### Volume per atom and net spin moment per atom across crystals of space group Pmmm that contain nickel

Here are 10 crystals of space group Pmmm that contain nickel. Their volume per atom and net spin moment per atom were calculated with PBEsol in VASP.

\begin{tabular}{lrr}
\hline
crystal & volume per atom (Å³) & net moment per atom (μB) \\
\hline
FeNi2Re & 11.56 & 0.00 \\
Al8Co3Ni5 & 11.57 & 0.07 \\
Co3Ni2IrRu2 & 11.62 & 0.69 \\
Mn3CoNi8 & 10.71 & 1.15 \\
Mn2Ni4PdPt & 12.05 & 1.15 \\
Mn3Ni7PdPt & 11.67 & 1.17 \\
MnFe2Ni5Pt4 & 12.43 & 1.18 \\
FeNiPdRh & 12.67 & 1.20 \\
Fe2CoNi3Pt2 & 11.93 & 1.29 \\
Fe3Ni3Pt2 & 12.03 & 1.38 \\
\hline
\end{tabular}

The volume per atom and the net spin moment per atom tend to move together: larger volume per atom, larger net spin moment per atom. Al8Co3Ni5 breaks the pattern relative to Mn3CoNi8, with a larger volume per atom (11.57 Å³ vs 10.71 Å³) but a smaller net spin moment per atom (0.07 μB vs 1.15 μB). Mn2Ni4PdPt and Fe2CoNi3Pt2 also break the trend: Mn2Ni4PdPt has the larger volume per atom (12.05 Å³ against 11.93 Å³), yet its net spin moment per atom is smaller (1.15 μB against 1.29 μB). For the 5 entries that contain platinum, the net spin moment per atom averages 1.23 μB. The remaining ones average 0.62 μB. The volume per atom of Al8Co3Ni5 and Co3Ni2IrRu2 is nearly the same, 11.57 Å³ vs 11.62 Å³, while the net spin moment per atom is 0.07 μB vs 0.69 μB.